Here are 10 crystals of space group I4/mmm with their Fermi velocity, density of states near the Fermi level, volume per atom and density, all calculated with PBEsol in VASP 6.6.1.

| crystal | mean Fermi velocity (×10⁵ m/s) | DOS within 0.2 eV of the Fermi level (states/eV per atom) | volume per atom (Å³) | density (g/cm³) |
|---|---|---|---|---|
| NiMo2 | 2.002 | 1.455 | 13.906 | 9.97 |
| Ta2W | 5.375 | 0.919 | 16.935 | 17.84 |
| In2Pd | 11.388 | 0.235 | 19.292 | 9.64 |
| Ti2W | 2.748 | 1.704 | 16.023 | 9.66 |
| FePdPt2 | 3.228 | 0.935 | 14.166 | 16.19 |
| HfNi2 | 3.406 | 0.755 | 13.599 | 12.04 |
| VPt3 | 3.087 | 0.931 | 14.393 | 18.35 |
| MgIn2 | 11.029 | 0.445 | 23.537 | 5.97 |
| NbAl2Ni | 2.804 | 0.826 | 14.206 | 6.01 |
| Mg | 10.428 | 0.432 | 22.474 | 1.80 |

The Fermi velocity and the volume per atom mostly go together. A higher Fermi velocity usually comes with a larger volume per atom. HfNi2 and Ti2W go against this: HfNi2 has the higher Fermi velocity (3.406 ×10⁵ m/s against 2.748 ×10⁵ m/s), yet its volume per atom is smaller, 13.599 Å³ against 16.023 Å³.

The mean volume per atom is 13.904 Å³ among the crystals that contain nickel (there are 3) and 18.117 Å³ among the others. MgIn2 has the largest volume per atom in the table, 23.537 Å³, and HfNi2 the smallest, 13.599 Å³.